### Table of work function and maximum atomic spin moment: films that contain copper

Calculated values of work function and maximum atomic spin moment are given below for 13 films that contain copper. All calculations used r2SCAN and were run in the unnamed code. All structures were first relaxed at the PBEsol level.

| crystal | crystal structure | film | work function (eV) | max. spin moment of an atom (μB) |
|---|---|---|---|---|
| BaCuF4(010) | Cmc2_1 | 21.4 Å | 5.60 | 0.80 |
| NiCuO4(110) | Imma | 4.0 Å | 6.81 | 0.37 |
| Mn2FeCuPd2Si2(110) | – | 8 Å, Cu at the surface | 4.64 | 4.05 |
| CoNi6Cu(111) | – | 8 Å, Co at the surface | 4.98 | 2.09 |
| FeNiCu(11-20) | P3m1 | 6.2 Å | 4.23 | 3.13 |
| MnCo2Ni2CuPt2(110) | – | 8 Å, Cu at the surface | 4.92 | 3.60 |
| CoCuAg(11-20) | P3m1 | 4.0 Å | 4.30 | 2.08 |
| CoCu(001) | P2/m | 12.1 Å | 4.91 | 1.95 |
| CoCu2(100) | C2/m | 18.4 Å | 4.88 | 1.94 |
| MgZnCuO3(11-20) | P3m1 | 9.6 Å | 5.01 | 0.63 |
| Ni3Cu(111) | Cu3Au type | 6.0 Å | 4.97 | 0.79 |
| CoCu2Ag(11-20) | P3m1 | 7.8 Å | 4.32 | 2.00 |
| CoCu3(001) | Cmcm | 5.3 Å | 4.65 | 1.98 |

Crystals whose maximum atomic spin moment is larger mostly show a smaller work function. This does not hold for every pair. CoNi6Cu(111) has the larger maximum atomic spin moment (2.09 μB against 1.94 μB for CoCu2(100)), yet its work function is larger: 4.98 eV against 4.88 eV. MnCo2Ni2CuPt2(110) and CoCu2Ag(11-20) should be flagged as well. In spite of the larger maximum atomic spin moment of MnCo2Ni2CuPt2(110) (3.60 μB, compared with 2.00 μB for CoCu2Ag(11-20)), the work function of MnCo2Ni2CuPt2(110) is larger, at 4.92 eV against 4.32 eV. The work function ranges from 4.23 eV for FeNiCu(11-20) to 6.81 eV for NiCuO4(110).